# Lattice parameter a, formation energy and minimum direct gap for a set of crystals of space group Pmm2

Listed here are lattice parameter a, formation energy and minimum direct gap for 10 crystals of space group Pmm2. They were obtained from calculations with SIESTA at the PBEsol level.

```
crystal,a (Å),formation energy (eV/atom),minimum direct gap (eV)
AlGaInSb3,4.45,-0.1008,0.17
ZnHg2PbTe4,4.60,-0.1376,1.00
MgCdHg2Te4,4.62,-0.3510,0.40
MgCdHg2Se4,4.36,-0.5710,0.29
MgCdHg2S4,4.17,-0.6857,0.80
Mg4PTe2Br,4.49,-0.7878,1.31
TaNb3N4,2.89,-1.5763,0.62
WSnO5,3.82,-1.7261,0.64
SrZr2SnO6,4.08,-3.1066,3.06
Ba2LaTaO6,4.06,-3.1652,3.26
```

Ba2LaTaO6 has the largest minimum direct gap in this set (3.26 eV). The smallest value is that of AlGaInSb3 (0.17 eV). The minimum direct gap and the formation energy broadly move in opposite directions: a larger minimum direct gap usually comes with a lower formation energy. ZnHg2PbTe4 and TaNb3N4 do not follow this tendency. ZnHg2PbTe4 has the larger minimum direct gap (1.00 eV against 0.62 eV), but its formation energy (-0.1376 eV/atom) is higher than that of TaNb3N4 (-1.5763 eV/atom). The same inconsistency appears for Mg4PTe2Br relative to WSnO5. Mg4PTe2Br has the larger minimum direct gap (1.31 eV vs. 0.64 eV), whereas its formation energy is higher (-0.7878 eV/atom vs. -1.7261 eV/atom).